Crystals of four elements: calculated bulk modulus and effective hole mass

The following table contains calculated bulk modulus and effective hole mass for 20 crystals of four elements. All calculations used r2SCAN and were run in the unnamed plane-wave code.

| crystal | bulk modulus (GPa) | hole mass (mₑ) |
|---|---|---|
| AlGa2In3As6 (P31m) | 64 | 0.1 |
| Zn2SiGeAs4 (I-4) | 73 | 0.2 |
| Al4SbAsP2 (Pm) | 75 | 0.3 |
| In2Ag2SeS3 (C2) | 56 | 0.3 |
| Y2Sc5AlN8 (P4/mmm) | 200 | 0.4 |
| In2Cu2Te3S (C2) | 54 | 0.4 |
| Y2Sc3AlN6 (C2) | 173 | 0.4 |
| YScAlN3 (C2/c) | 194 | 0.4 |
| Ca2Mg4Te3S3 (C2/m) | 46 | 0.4 |
| Y2ScInN4 (R-3m) | 181 | 0.4 |
| ZrTiPb2O6 (P4/mmm) | 181 | 0.5 |
| LaSc2S4Cl (P4/mmm) | 59 | 0.6 |
| GaCd2CuS4 (I-42m) | 70 | 0.6 |
| Li2Ag2SO (Immm) | 51 | 0.9 |
| K3PSe2S2 (Fmm2) | 18 | 1.3 |
| Mg2TaSb3O12 (Cmm2) | 188 | 1.6 |
| Li2TaNbO6 (R-3) | 154 | 1.7 |
| ScAlGa2O6 (R3) | 219 | 1.9 |
| SrMnSO6 (P312) | 132 | 2.3 |
| Ca2CrWO8 (I-4m2) | 80 | 7.9 |

Across the table, the bulk modulus is highest for ScAlGa2O6 (219 GPa) and lowest for K3PSe2S2 (18 GPa). The bulk modulus and the effective hole mass do not appear to be correlated in any obvious way for these crystals.